Crystals of space group I4/mmm that contain oxygen: density, minimum direct gap and mean nearest-neighbour distance

For 17 crystals of space group I4/mmm that contain oxygen, the density, minimum direct gap and mean nearest-neighbour distance were calculated at the HSE06 level using VASP 6.6.1. The results are collected in the following table.

| crystal | density (g/cm³) | minimum direct gap (eV) | mean nearest-neighbour distance (Å) |
|---|---|---|---|
| Ca2ZrO4 | 3.9 | 5.0 | 2.0892 |
| Ca2SnO4 | 4.5 | 5.1 | 2.0641 |
| Ca2SiO4 | 3.9 | 7.0 | 1.9433 |
| Sr2TiO4 | 5.0 | 3.7 | 2.1061 |
| Bi2TeO2 | 9.6 | 1.7 | 2.5498 |
| Rb2Li2Br2O | 3.5 | 3.4 | 2.6056 |
| Ca2GeO4 | 4.4 | 5.6 | 1.9866 |
| Cs2Rb2Br2O | 3.5 | 1.5 | 2.9709 |
| Sr2PbO4 | 6.6 | 3.3 | 2.1879 |
| Ca2HfO4 | 5.4 | 5.5 | 2.0779 |
| Ca2PbO4 | 5.5 | 3.4 | 2.1120 |
| Sr2SiO4 | 5.3 | 6.3 | 2.0267 |
| ZrPb2O4 | 8.6 | 2.8 | 2.1592 |
| Rb2K2Br2O | 3.0 | 2.1 | 2.9100 |
| Sr2SnO4 | 5.7 | 4.9 | 2.1445 |
| InO | 6.0 | 1.6 | 2.1935 |
| Ba2ZrO4 | 6.1 | 4.8 | 2.2489 |

The minimum direct gap and the mean nearest-neighbour distance tend to run in opposite directions: where the minimum direct gap is larger, the mean nearest-neighbour distance is usually smaller. Compare Rb2Li2Br2O and InO: the minimum direct gap is 3.4 eV for Rb2Li2Br2O and 1.6 eV for InO, so Rb2Li2Br2O has the larger minimum direct gap. Its mean nearest-neighbour distance, however, is larger: 2.6056 Å against 2.1935 Å. Likewise, Ba2ZrO4 has a larger minimum direct gap than ZrPb2O4, 4.8 eV against 2.8 eV, while the mean nearest-neighbour distance of Ba2ZrO4 is larger than that of ZrPb2O4, 2.2489 Å against 2.1592 Å. In the series Ca2SiO4 1.9433 Å, Ca2GeO4 1.9866 Å, Ca2SnO4 2.0641 Å, Ca2PbO4 2.1120 Å, one element moves down a group of the periodic table, and the mean nearest-neighbour distance rises at each step.

Calculations of this kind do not show whether all of these crystals can be made. Some of them exist only on paper.